### Calculated volume per atom and formation energy for crystals of space group R-3m that contain carbon

The volume per atom and formation energy of 11 crystals of space group R-3m that contain carbon follow. They were calculated with UPET 0.3.1, using PET-OMAD-S. Mean atomic mass comes from the chemical formula alone, not from the calculations.

```
crystal   mean atomic mass (u)  volume per atom (Å³)  formation energy (eV/atom)
Si4C                      24.9                15.739                      0.2494
Ti4VC5                    30.2                 9.635                     -0.8634
Ti4CN3                    30.7                 9.420                     -1.7336
V2AlC                     35.2                11.797                     -0.5331
CdCN2                     38.1                13.053                      0.0347
ZrC                       51.6                16.585                      0.1940
Zr5Al2C3                  54.6                16.138                     -0.7738
HfTiC2                    62.6                11.091                     -0.9279
Y2C                       63.3                22.241                     -0.3322
TiWC2                     63.9                10.028                     -0.5101
W2SiC                    101.9                12.486                      0.0115
```

- The formation energy ranges from -1.7336 eV/atom for Ti4CN3 to 0.2494 eV/atom for Si4C.
- As a rule, the volume per atom is larger where the formation energy is higher. The rule is not strict.
- Compare Si4C and Y2C. The formation energy of Si4C is higher: 0.2494 eV/atom against -0.3322 eV/atom. But its volume per atom is smaller: 15.739 Å³ against 22.241 Å³.
- W2SiC and Zr5Al2C3 form a further exception. With 0.0115 eV/atom, W2SiC has a higher formation energy than Zr5Al2C3 with -0.7738 eV/atom. But the volume per atom of W2SiC is smaller: 12.486 Å³ for W2SiC, 16.138 Å³ for Zr5Al2C3.
- Of the crystals listed, 4 contain titanium. Mean formation energy: -1.0088 eV/atom. Mean for the remainder: -0.1642 eV/atom.